**Calculated electron affinity and ionisation energy for films with (100) faces that contain oxygen**

This table holds calculated values of electron affinity and ionisation energy for 9 films with (100) faces that contain oxygen. The calculations used PBEsol and were run in Quantum ESPRESSO.

| crystal | crystal structure | film | electron affinity (eV) | ionisation energy (eV) |
|---|---|---|---|---|
| GeO2(100) | Pbcn | 8.7 Å | 6.611 | 8.405 |
| SnO2(100) | P4_2/mnm | 11.9 Å | 6.616 | 8.043 |
| Hf2Ti2SO7(100) | – | 8 Å, S at the surface | 4.473 | 7.326 |
| LiNiO2(100) | C2/m | 9.5 Å | 6.219 | 6.302 |
| TiO2(100) | – | 12 Å, O at the surface | 4.363 | 6.079 |
| SrHfO3(100) | Pnma | 8.6 Å | 2.295 | 5.883 |
| La2AlGaO6(100) | I4/m | 5.4 Å | 2.492 | 5.815 |
| LiGaO2(100) | Pna2_1 | 10.8 Å | 3.746 | 5.730 |
| YOF(100) | P4/nmm | 5.7 Å | 1.297 | 4.690 |

Of all entries, SnO2(100) has the largest electron affinity, 6.616 eV, and YOF(100) the smallest, 1.297 eV. As the ionisation energy grows, the electron affinity tends to grow with it, though not in every case. SrHfO3(100) and LiGaO2(100) go against this tendency. SrHfO3(100) has the higher ionisation energy (5.883 eV against 5.730 eV), yet its electron affinity, 2.295 eV, is smaller than that of LiGaO2(100), 3.746 eV.